Computed densities of states near the Fermi level of crystals of space group P4/mmm

Here we have 13 crystals of space group P4/mmm. Their densities of states near the Fermi level were computed with r2SCAN+rVV10, using VASP 6.6.1. The geometries come from an earlier relaxation with PBE. Unlike the other columns, the mean atomic mass needs no calculation, since the formula fixes it.

<table>
<tr><th>crystal</th><th>mean atomic mass (u)</th><th>DOS within 0.2 eV of the Fermi level (states/eV per atom)</th></tr>
<tr><td>Cr6IrRuN2</td><td>63.33</td><td>1.212</td></tr>
<tr><td>CaCoO2</td><td>32.75</td><td>0.632</td></tr>
<tr><td>HfSnSe4</td><td>102.18</td><td>0.557</td></tr>
<tr><td>Sr2ZnOsO6</td><td>52.68</td><td>0.532</td></tr>
<tr><td>MnNi</td><td>56.82</td><td>0.479</td></tr>
<tr><td>Al4Ni3Pt</td><td>59.89</td><td>0.379</td></tr>
<tr><td>Hf3NbN4</td><td>85.55</td><td>0.331</td></tr>
<tr><td>MnPd</td><td>80.68</td><td>0.281</td></tr>
<tr><td>NbCr3N4</td><td>38.12</td><td>0.243</td></tr>
<tr><td>MnPt</td><td>125.01</td><td>0.233</td></tr>
<tr><td>Sr2TiNbO6</td><td>41.20</td><td>0.203</td></tr>
<tr><td>Sr2NbSbO6</td><td>48.59</td><td>0.156</td></tr>
<tr><td>NbFeSn2O6</td><td>48.22</td><td>0.083</td></tr>
</table>

For these crystals, the density of states near the Fermi level does not follow the mean atomic mass in any consistent way. If we split the table, the 5 crystals that contain niobium average 0.203 states/eV per atom in density of states near the Fermi level, the remaining ones 0.538 states/eV per atom. Here the density of states near the Fermi level decreases step by step as one element moves down its group: MnNi 0.479 states/eV per atom, MnPd 0.281 states/eV per atom, MnPt 0.233 states/eV per atom.